# Results for crystals with the Heusler structure: degree of spin polarisation near the Fermi level and lattice parameter a

Listed here are degree of spin polarisation near the Fermi level and lattice parameter a for 10 crystals with the Heusler structure. They were obtained from calculations with the unnamed code at the PBE level.

| crystal | degree of spin polarisation (%) | a (Å) |
|---|---|---|
| SmLuIn2 | 75 | 7.6071 |
| Hf2TiMo | 23 | 6.7425 |
| MnAg2Sn | 34 | 6.7002 |
| TiAl2Pt | 65 | 6.2428 |
| MnPd2Ge | 3 | 6.2212 |
| MnNi2Hg | 38 | 6.0693 |
| TiAl2Co | 72 | 6.0633 |
| Al2CoPt | 12 | 5.9748 |
| MnCo2Ge | 96 | 5.7322 |
| VCo2Si | 63 | 5.6730 |

In these data the degree of spin polarisation near the Fermi level is not a useful indicator of the lattice parameter a.